Computed volume per atom and density of crystals that contain yttrium

We calculate the volume per atom and density of 10 crystals that contain yttrium with SevenNet-0 in SevenNet and collect the values in the table below. The mean atomic mass does not come from the calculations. It follows from the formula.

| crystal | structure | volume per atom (Å³) | density (g/cm³) | mean atomic mass (u) |
|---|---|---|---|---|
| YCd3 | Fm-3m | 23.3 | 7.6 | 107 |
| YInCu2 | Heusler | 18.4 | 7.5 | 83 |
| Y2MgGe2 | P4/mbm | 22.7 | 5.1 | 69 |
| Ba2YBiO6 | Fm-3m | 16.6 | 6.7 | 67 |
| La3YO6 | P3m1 | 15.9 | 6.3 | 60 |
| LaYScSbO6 | R3 | 15.1 | 5.4 | 49 |
| YTaNbAlO8 | P2 | 11.9 | 6.0 | 43 |
| YNbO4 | Imm2 | 22.8 | 3.0 | 41 |
| YNiO3 | Pnma | 11.1 | 5.9 | 39 |
| YSc4N5 | I4/m | 12.2 | 4.6 | 34 |

In most pairs of crystals, the one with the higher density also has the higher mean atomic mass. YTaNbAlO8 breaks the pattern relative to Y2MgGe2. Its density is higher (6.0 g/cm³ against 5.1 g/cm³), and still its mean atomic mass is lower (43 u against 69 u). The volume per atom explains the result. For Y2MgGe2 it is 22.7 Å³, for YTaNbAlO8 only 11.9 Å³. This difference more than makes up for the heavier atoms of Y2MgGe2, so Y2MgGe2 has the lower density. The density peaks at 7.6 g/cm³ for YCd3 and bottoms out at 3.0 g/cm³ for YNbO4.